## Band gap, density and volume per atom of crystals of space group I4/mmm that contain selenium, calculated values

Below are 6 crystals of space group I4/mmm that contain selenium with their band gap, density and volume per atom. The values were calculated with PBE+D3, using CP2K.

\begin{tabular}{lrrr}
\hline
crystal & band gap (eV) & density (g/cm³) & volume per atom (Å³) \\
\hline
BaAu2Se2 & 0.0 & 9.53 & 24.015 \\
Ag2Se & 0.0 & 7.55 & 21.596 \\
BaAg2Se2 & 0.7 & 6.93 & 24.502 \\
BaCu2Se2 & 0.4 & 6.64 & 21.131 \\
Ca5Se4O & 1.9 & 3.68 & 24.036 \\
Bi2SeO2 & 0.4 & 9.20 & 19.102 \\
\hline
\end{tabular}

The density ranges from 3.68 g/cm³ for Ca5Se4O to 9.53 g/cm³ for BaAu2Se2. As a tendency, a higher density goes with a smaller band gap. BaAg2Se2 and BaCu2Se2 go against this. The density of BaAg2Se2 is higher (6.93 g/cm³ against 6.64 g/cm³), but its band gap is larger (0.7 eV against 0.4 eV). The density increases step by step along BaCu2Se2 6.64 g/cm³, BaAg2Se2 6.93 g/cm³, BaAu2Se2 9.53 g/cm³, where only one element moves down a group.